Calculated values of band gaps for crystals that contain potassium

We calculated the band gaps of 7 crystals that contain potassium with r2SCAN+rVV10 in VASP. The table reports the results. Before these calculations, the structures were relaxed with r2SCAN. The formula alone fixes the mean atomic mass listed in the table.

```
crystal	structure	band gap (eV)	mean atomic mass (u)
K2Pb3Bi	R-3m	0.00	151.46
KPbP	Imma	0.00	92.42
K2PbP3	R-3m	0.00	63.05
KLaSn2O6	Fm-3m	2.31	51.14
KLaHfTiO6	F-43m	2.83	50.04
KScTi2O6	Amm2	2.81	27.58
K3SiF7	P4/mbm	7.06	25.31
```

- Crystals with a larger band gap tend to have a lower mean atomic mass.
- One exception is KLaHfTiO6. Its band gap of 2.83 eV exceeds the 2.81 eV of KScTi2O6, but its mean atomic mass (50.04 u) is higher than that of KScTi2O6 (27.58 u).
- For the 3 crystals that contain lead, the mean band gap is 0.00 eV. It is 3.75 eV for all other crystals.